Crystals that contain titanium: formation energy and mean nearest-neighbour distance

For this exercise I calculated the formation energy and mean nearest-neighbour distance of 17 crystals that contain titanium with PBE, running SIESTA, and collected the results in the table below.

```
crystal	structure	formation energy (eV/atom)	mean nearest-neighbour distance (Å)
TiMo3	Fm-3m	-0.1220	2.738
Ba2ZrTiO6	P4/mmm	-3.3220	2.197
ZrTi2Nb2N5	Cm	-1.6258	2.137
TiTa2Co8Ir	Cm	-0.2691	2.548
ZrHfTi4V2Si8	Cmmm	-0.4410	2.596
TiNbC2	R-3m	-0.8214	2.200
TiTa2NbC4	Cm	-0.7736	2.207
ZrHfTi2O8	I-4	-3.3177	1.909
ZrTiPb2O6	Amm2	-2.5304	2.059
Ti2TaCoSi4	Pmmm	-0.3512	2.506
SrTi2PbO6	Fm-3m	-2.8413	2.143
Mg4TiSiO8	F-43m	-2.8371	1.855
BaSrHfTiO6	F-43m	-3.3291	2.180
Ti3NbO8	C2/m	-2.9870	1.984
TiTa2W	C2/m	-0.0052	2.821
TiTa2	P-3m1	0.0382	2.831
TiSnS4	Imma	-0.8197	2.495
```

- On the whole, mean nearest-neighbour distance rises with formation energy in this table, though not in every case.
- There are exceptions, such as Mg4TiSiO8 and BaSrHfTiO6: Mg4TiSiO8 has the higher formation energy (-2.8371 eV/atom against -3.3291 eV/atom), yet its mean nearest-neighbour distance is smaller (1.855 Å against 2.180 Å).
- ZrTiPb2O6 and Ba2ZrTiO6 do not follow the tendency either: ZrTiPb2O6 has the higher formation energy (-2.5304 eV/atom against -3.3220 eV/atom), yet its mean nearest-neighbour distance is smaller (2.059 Å against 2.197 Å).
- The mean nearest-neighbour distance ranges from 1.855 Å for Mg4TiSiO8 up to 2.831 Å for TiTa2.